**Maximum zone-centre phonon frequencies without LO shift calculated for crystals that contain zinc**

This table reports the maximum zone-centre phonon frequencies without LO shift of 16 crystals that contain zinc, calculated with Stillinger-Weber using LAMMPS. Unlike the other columns, the mean atomic mass comes from the formula alone, not from the calculations.

| crystal | max. phonon at Γ, no LO shift (cm⁻¹) | mean atomic mass (u) |
|---|---|---|
| Zn5Hg3S8 (Pm) | 459.81 | 74.1 |
| Zn3Hg2S5 (R3m) | 455.06 | 75.8 |
| Zn6TeSe5 (R3) | 329.30 | 76.2 |
| ZnCdHgS3 (Cm) | 437.54 | 79.1 |
| Zn3Te2S (P3m1) | 409.25 | 80.6 |
| Zn5HgTeSe5 (P3m1) | 326.55 | 87.5 |
| Zn5CdTe3Se3 (P3m1) | 316.03 | 88.3 |
| Zn4Te3Se (R3m) | 307.03 | 90.4 |
| Zn5Te4Se (I-4m2) | 304.32 | 91.6 |
| Zn5HgTe3Se3 (P3m1) | 317.68 | 95.6 |
| Zn3Hg3TeSe2S3 (P31m) | 405.54 | 98.3 |
| ZnCdTe2 (P-4m2) | 261.63 | 108.2 |
| Zn2CdHgTe4 (R3m) | 268.29 | 119.3 |
| ZnHg4Se5 (R3m) | 309.50 | 126.3 |
| ZnCdHgTe3 (P3m1) | 263.57 | 126.9 |
| ZnCdHg2Te4 (Pmm2) | 257.00 | 136.2 |

Across the table, the maximum zone-centre phonon frequency without LO shift ranges from 257.00 cm⁻¹ for ZnCdHg2Te4 to 459.81 cm⁻¹ for Zn5Hg3S8. In most cases, a higher mean atomic mass goes together with a lower maximum zone-centre phonon frequency without LO shift. This does not hold for Zn3Hg3TeSe2S3 compared with Zn5CdTe3Se3. With a higher mean atomic mass, 98.3 u versus 88.3 u, Zn3Hg3TeSe2S3 nonetheless has a higher maximum zone-centre phonon frequency without LO shift, 405.54 cm⁻¹ versus 316.03 cm⁻¹. Likewise, Zn3Te2S shows the higher mean atomic mass when compared with Zn6TeSe5 (80.6 u and 76.2 u, respectively), but its maximum zone-centre phonon frequency without LO shift is higher (409.25 cm⁻¹ against 329.30 cm⁻¹). The crystals Zn3Hg2S5 and Zn6TeSe5 have almost the same mean atomic mass, 75.8 u and 76.2 u, but clearly different values of maximum zone-centre phonon frequency without LO shift, 455.06 cm⁻¹ and 329.30 cm⁻¹.

Calculations of this kind do not show whether all of these crystals can be made, and some of them exist only on paper.